**Computed density and lattice parameter a for crystals with the antifluorite structure**

Using MACE at the MACE-MPA-0 level, we calculated the density and lattice parameter a of 15 crystals with the antifluorite structure. The table summarizes the results. Unlike the other columns, the mean atomic mass comes directly from the formula, not from the calculations.

| crystal | density (g/cm³) | mean atomic mass (u) | a (Å) |
|---|---|---|---|
| K2Se | 2.3 | 52.39 | 7.7400 |
| Mg2Bi | 4.7 | 85.86 | 7.1452 |
| Mg2Pb | 5.1 | 85.27 | 6.9141 |
| Ag2Te | 7.5 | 114.45 | 6.7221 |
| Ag2Sn | 7.8 | 111.48 | 6.5706 |
| Li2Te | 3.4 | 47.16 | 6.5154 |
| In2Pt | 10.4 | 141.57 | 6.4780 |
| Si2Sn | 4.3 | 58.29 | 6.4556 |
| Ag2Se | 7.3 | 98.24 | 6.4340 |
| Mg2Ge | 3.1 | 40.41 | 6.3868 |
| Al2Rh | 5.2 | 52.29 | 5.8688 |
| Rh2As | 10.0 | 93.58 | 5.7128 |
| Al2Co | 4.2 | 37.63 | 5.6232 |
| Ir2B | 17.6 | 131.75 | 5.3049 |
| Co2P | 7.3 | 49.61 | 5.1451 |

Crystals with a higher mean atomic mass tend to have a higher density as well. Mg2Bi departs from this trend: its mean atomic mass of 85.86 u exceeds the 49.61 u of Co2P, yet its density of 4.7 g/cm³ is lower than the 7.3 g/cm³ of Co2P. The lower density of Mg2Bi relative to Co2P arises from its larger volume per atom, 30.399 Å³ compared with 11.350 Å³. This outweighs its higher mean atomic mass. The comparison of K2Se with Al2Co shows the same kind of deviation, as K2Se has a higher mean atomic mass, 52.39 u compared with 37.63 u, and nevertheless a lower density, 2.3 g/cm³ compared with 4.2 g/cm³. Heavier atoms would raise the density of K2Se, but they occupy 38.641 Å³ each, compared with 14.817 Å³ in Al2Co. The larger volume per atom makes K2Se the less dense of the two. At the extremes of density lie Ir2B, with 17.6 g/cm³, and K2Se, with 2.3 g/cm³.